## Calculated c-axis Drude plasma energy, formation energy, lattice parameter a and maximum zone-centre phonon frequency without LO shift of crystals of space group P4mm

Below are 9 crystals of space group P4mm with their c-axis Drude plasma energy, formation energy, lattice parameter a and maximum zone-centre phonon frequency without LO shift. All values come from PBEsol calculations run in the unnamed plane-wave code.

```
crystal,c-axis Drude plasma energy (eV),formation energy (eV/atom),a (Å),"max. phonon at Γ, no LO shift (cm⁻¹)"
Al3CuPtRh,4.3,-0.75,3.0180,352.5
ZrTaV2Ge2,2.9,-0.58,3.6177,327.3
HfTaV2Ge2,2.9,-0.56,3.6054,332.1
TiTaV2Ge2,3.0,-0.54,3.5502,329.0
Ta2Si3Ge,4.7,-0.44,3.2796,345.5
NbAlRhMo,3.3,-0.35,3.1645,331.5
W2Si3Ge,3.1,-0.33,3.2279,437.6
TiCoIr2,3.1,-0.20,3.1532,277.5
TaCuW2,3.9,0.14,3.2089,206.4
```

Crystals with a higher c-axis Drude plasma energy mostly have a smaller lattice parameter a. Compare Ta2Si3Ge and TiCoIr2: the c-axis Drude plasma energy of Ta2Si3Ge is higher (4.7 eV against 3.1 eV), while its lattice parameter a of 3.2796 Å is larger than the 3.1532 Å of TiCoIr2. The mean c-axis Drude plasma energy is 2.9 eV for the 3 crystals that contain vanadium and 3.7 eV for all others.